**Computed maximum atomic spin moment and gap between filled and empty levels for point defects in crystals that contain selenium**

The table lists maximum atomic spin moment and gap between filled and empty levels for 7 point defects in crystals that contain selenium, calculated with SCAN in VASP 6.6.1. All structures were relaxed with PBEsol before these calculations.

```
crystal     crystal structure                                                                        defect  max. spin moment of an atom (μB)  gap between filled and empty levels (eV)
Ga4Se3S                     –                                             Cd-doped, sheet, cell of 32 atoms                               0.1                                     0.307
NbCu3Se2S2               Cmm2                                                  Nb vacancy, cell of 31 atoms                               0.2                                     0.000
RbAuSe                   Cmcm  Au-on-Se antisite, +1.6% biaxial strain in the (100) plane, cell of 24 atoms                               0.2                                     0.330
MgZnCd2Se4                 Cm                                                    Bi-doped, cell of 32 atoms                               0.3                                     0.000
LiInSe2                 I-42d                                           Se-on-Li antisite, cell of 32 atoms                               0.4                                     0.217
Li2H2SeO5                P2_1                                                                          5% N                               0.6                                     1.872
VSeO4                  P2_1/c                                                                      6.25% Cl                               1.4                                     0.000
```

No clear link between maximum atomic spin moment and gap between filled and empty levels appears in these data.